### Calculated defect formation energy and maximum gap near the Fermi level for point defects in crystals that contain potassium

The table below lists the defect formation energy and maximum gap near the Fermi level of 16 point defects in crystals that contain potassium, calculated with r2SCAN in GPAW.

<table>
<tr><th>crystal</th><th>crystal structure</th><th>defect</th><th>defect formation energy (eV)</th><th>max. gap near the Fermi level (eV)</th></tr>
<tr><td>KCaCO3F</td><td>P-6m2</td><td>Ca vacancy, cell of 27 atoms</td><td>10.994</td><td>5.6</td></tr>
<tr><td>K2BrCl</td><td>P4/mmm</td><td>Cl-on-Br antisite, cell of 32 atoms</td><td>-0.321</td><td>5.1</td></tr>
<tr><td>CsK3IBr3</td><td>Pm-3m</td><td>K vacancy, cell of 31 atoms</td><td>4.938</td><td>4.8</td></tr>
<tr><td>K3TaO8</td><td>I-42m</td><td>O vacancy (5-fold site), cell of 23 atoms</td><td>-0.077</td><td>3.8</td></tr>
<tr><td>K2PdCl4</td><td>P4/mmm</td><td>Pd vacancy, cell of 27 atoms</td><td>3.939</td><td>2.7</td></tr>
<tr><td>KAuCl4</td><td>P2_1/c</td><td>K interstitial, cell of 25 atoms</td><td>-2.787</td><td>2.7</td></tr>
<tr><td>KH</td><td>rock salt</td><td>H interstitial, cell of 33 atoms</td><td>1.988</td><td>2.6</td></tr>
<tr><td>KInTe2</td><td>I4/mcm</td><td>In vacancy, cell of 31 atoms</td><td>4.157</td><td>1.5</td></tr>
<tr><td>K2TaNbO6</td><td>Fm-3m</td><td>Nb vacancy, cell of 39 atoms</td><td>18.822</td><td>1.4</td></tr>
<tr><td>KPt2S3</td><td>R-3m</td><td>Pt-on-S antisite, cell of 24 atoms</td><td>2.621</td><td>1.4</td></tr>
<tr><td>KMgBi</td><td>P4/nmm</td><td>Ar interstitial, cell of 25 atoms</td><td>1.164</td><td>1.1</td></tr>
<tr><td>K2Se3</td><td>Cmc2_1</td><td>Se vacancy (5-fold site), cell of 29 atoms</td><td>-0.673</td><td>0.8</td></tr>
<tr><td>KSnAs</td><td>P6_3mc</td><td>Li interstitial, cell of 25 atoms</td><td>0.662</td><td>0.7</td></tr>
<tr><td>KNiPS4</td><td>P4_2/mnm</td><td>Ni vacancy (site 2 of 2), cell of 27 atoms</td><td>2.297</td><td>0.7</td></tr>
<tr><td>K5SnAs3</td><td>P2_1/c</td><td>Sn interstitial, cell of 37 atoms</td><td>1.306</td><td>0.4</td></tr>
<tr><td>KZn4As3</td><td>P4/mmm</td><td>K vacancy, cell of 31 atoms</td><td>2.227</td><td>0.4</td></tr>
</table>

The 3 crystals that contain arsenic have a mean maximum gap near the Fermi level of 0.5 eV. The others have a mean of 2.6 eV. The defect formation energy and the maximum gap near the Fermi level show no clear relation in this table.

All defects are taken as neutral. Their energies are given for exchange of atoms with the pure elements.